Table of crystals that contain zirconium: band gap and effective electron mass

With vdW-DF-cx in SIESTA 5.4.2, the band gap and effective electron mass were calculated for 14 crystals that contain zirconium. The results are listed in the table. Unlike the other columns, the mean atomic mass is taken from the formula. No calculation is needed for it.

| crystal | mean atomic mass (u) | band gap (eV) | electron mass (mₑ) |
|---|---|---|---|
| ZrS2 (P4_2/nmc) | 51.78 | 0.71 | 0.16 |
| ZrPCl (P-4m2) | 52.55 | 0.47 | 0.22 |
| ZrGe2SnO8 (P-1) | 40.27 | 2.08 | 0.29 |
| ZrHfPb2O6 (I4mm) | 78.01 | 2.25 | 0.31 |
| Rb2Zr2Au2PN3 (Fmm2) | 82.03 | 0.74 | 0.31 |
| ZrSnPb2O6 (I4mm) | 72.03 | 2.35 | 0.32 |
| ZrTi3N4Cl4 (Cmm2) | 36.05 | 0.80 | 0.41 |
| ZrGeO4 (P2_1/c) | 37.98 | 2.70 | 0.58 |
| BaSrZr2O6 (Imm2) | 50.34 | 3.41 | 0.64 |
| ZrHf3O8 (I-42m) | 62.89 | 4.33 | 0.86 |
| ZrNCl (R-3m) | 46.89 | 1.65 | 0.86 |
| LiZrAlPd (F-43m) | 57.89 | 0.79 | 0.92 |
| ZrHfO4 (Pc) | 55.62 | 3.76 | 1.39 |
| ZrHfCl8 (P2) | 55.33 | 3.45 | 4.79 |

- Crystals with a larger band gap mostly have a larger effective electron mass as well. This is a tendency, not a strict rule.
- One exception is ZrSnPb2O6 compared with LiZrAlPd: ZrSnPb2O6 has the larger band gap of the two (2.35 eV against 0.79 eV), yet its effective electron mass is smaller (0.32 mₑ against 0.92 mₑ).
- If only the 4 crystals that contain hafnium are taken, the mean effective electron mass is 1.84 mₑ. For the others, the mean is 0.47 mₑ.